For 9 films with (110) faces, the mean nearest-neighbour distance, electron affinity, minimum direct gap and surface energy were calculated in Quantum ESPRESSO 7.5 with PBEsol. The results are tabulated here.

| crystal | crystal structure | film | mean nearest-neighbour distance (Å) | electron affinity (eV) | minimum direct gap (eV) | surface energy (J/m²) |
|---|---|---|---|---|---|---|
| Pb3SeS2(110) | I4/mmm | 6.0 Å | 2.698 | 3.01 | 1.35 | 0.2 |
| InAs(110) | zinc blende | 6.4 Å | 2.631 | 4.55 | 0.85 | 0.6 |
| HgSe(110) | zinc blende | 13.1 Å | 2.598 | 5.02 | 0.20 | 0.2 |
| InP(110) | zinc blende | 8.3 Å | 2.521 | 3.97 | 1.26 | 0.7 |
| LiCl(110) | rock salt | 9.0 Å | 2.428 | 1.54 | 5.06 | 0.4 |
| ZnSnP2(110) | I-42d | 7.9 Å | 2.375 | 4.54 | 1.10 | 0.8 |
| GaInP2(110) | I-42d | 4.0 Å | 2.344 | 3.76 | 1.96 | 0.6 |
| Y2Si2O7(110) | C2/m | 10.7 Å | 1.738 | 2.08 | 4.28 | 1.0 |
| BN(110) | zinc blende | 6.4 Å | 1.506 | 4.43 | 2.50 | 3.2 |

A larger mean nearest-neighbour distance mostly goes with a lower surface energy in this table. One case against the trend: for InAs(110) the mean nearest-neighbour distance is 2.631 Å and the surface energy is 0.6 J/m², for LiCl(110) the mean nearest-neighbour distance is 2.428 Å and the surface energy is 0.4 J/m². The larger mean nearest-neighbour distance here comes with the higher surface energy.